**Data on distance to the site's neighbours and maximum gap near the Fermi level for point defects in crystals that contain phosphorus**

Calculations with PBE in GPAW supplied the distance to the site's neighbours and maximum gap near the Fermi level shown here for 12 point defects in crystals that contain phosphorus.

| crystal | crystal structure | defect | mean distance to neighbours (Å) | max. gap near the Fermi level (eV) |
|---|---|---|---|---|
| Ga3AsP2 | P3m1 | Al-doped, cell of 24 atoms | 2.4013 | 0.96 |
| Al4InAs2P3 | R3m | Se-doped, cell of 30 atoms | 2.5841 | 1.22 |
| SiGeP2 | – | 8.33% Se, sheet | 2.4784 | 1.39 |
| Y3BePS4 | P-43m | C-doped, cell of 36 atoms | 2.9037 | 1.28 |
| KZnP | P6_3/mmc | Ca-doped, −1% biaxial strain in the (0001) plane, cell of 24 atoms | 3.3431 | 0.64 |
| Cs2Na2PBr | P4mm | 12.5% Pb | 2.7579 | 0.26 |
| P | – | 3.12% Sb, sheet | 2.5662 | 0.90 |
| NaGe3P3 | Pmc2_1 | S-doped, cell of 28 atoms | 2.4020 | 1.01 |
| Ge2PBr | – | 25% Te, sheet | 2.6715 | 0.56 |
| Al4AsP3 | P-4m2 | C-doped, +1.5% biaxial strain in the (001) plane, cell of 32 atoms | 2.0364 | 1.22 |
| InP | I-4m2 | Si-doped, −1.5% biaxial strain in the (001) plane, cell of 32 atoms | 2.5623 | 0.43 |
| Zn2PBr | R3m | S-doped, +1% biaxial strain in the (0001) plane, cell of 28 atoms | 2.3848 | 0.34 |

Sorted by maximum gap near the Fermi level, the crystals fall in no recognizable order of distance to the site's neighbours. At 3.3431 Å, the distance to the site's neighbours of Ca-doped KZnP is the largest listed. C-doped Al4AsP3 sits at the other end with 2.0364 Å. Averaged over the 3 crystals that contain arsenic, the distance to the site's neighbours is 2.3406 Å. For the rest, it is 2.6744 Å.